Here we look at 8 point defects in crystals that contain zinc. Their outward shift of the neighbours, defect formation energy and maximum shift of a host atom were calculated with MACE-MPA-0, using MACE 0.3.16, and are given in the table.

\begin{tabular}{lrrrrr}
\hline
crystal & crystal structure & defect & mean outward shift of neighbours (Å) & defect formation energy (eV) & max. shift of a host atom (Å) \\
\hline
MgZnGa4O8 & F-43m & Zn-on-Ga antisite, cell of 28 atoms & 0.1 & 2.5 & 0.1 \\
Zn4CdSe4S & R3m & Zn vacancy (site 2 of 4), cell of 29 atoms & -0.1 & 2.8 & 0.1 \\
Zn3Cd3SeS5 & P3m1 & Zn vacancy (site 3 of 3), cell of 35 atoms & 0.1 & 3.2 & 0.1 \\
ZnO & Imm2 & O vacancy, −4.5\% biaxial strain in the (110) plane, cell of 31 atoms & -0.3 & 3.7 & 0.4 \\
ZnBeO2 & P3m1 & Zn vacancy, cell of 35 atoms & 0.0 & 4.0 & 0.1 \\
Zn5CdO6 & P3m1 & Zn vacancy (site 2 of 5), cell of 35 atoms & 0.3 & 4.5 & 0.4 \\
MgZnO2 & Amm2 & O vacancy (site 6 of 6), cell of 23 atoms & 0.0 & 6.6 & 0.5 \\
InGaZnO4 & R3m & In vacancy, cell of 27 atoms & 0.3 & 7.8 & 0.5 \\
\hline
\end{tabular}

Crystals with a higher defect formation energy mostly also have a larger maximum shift of a host atom. One case that goes against this is the Zn vacancy in ZnBeO2 compared with the O vacancy in ZnO. With a defect formation energy of 4.0 eV against 3.7 eV, the Zn vacancy in ZnBeO2 has the higher defect formation energy, but its maximum shift of a host atom of 0.1 Å is smaller than the 0.4 Å of the O vacancy in ZnO. Of all the crystals in the table, the In vacancy in InGaZnO4 has the highest defect formation energy (7.8 eV) and the Zn-on-Ga antisite in MgZnGa4O8 the lowest (2.5 eV).

All defects here are neutral. Their energies are given for atoms exchanged with the pure elements.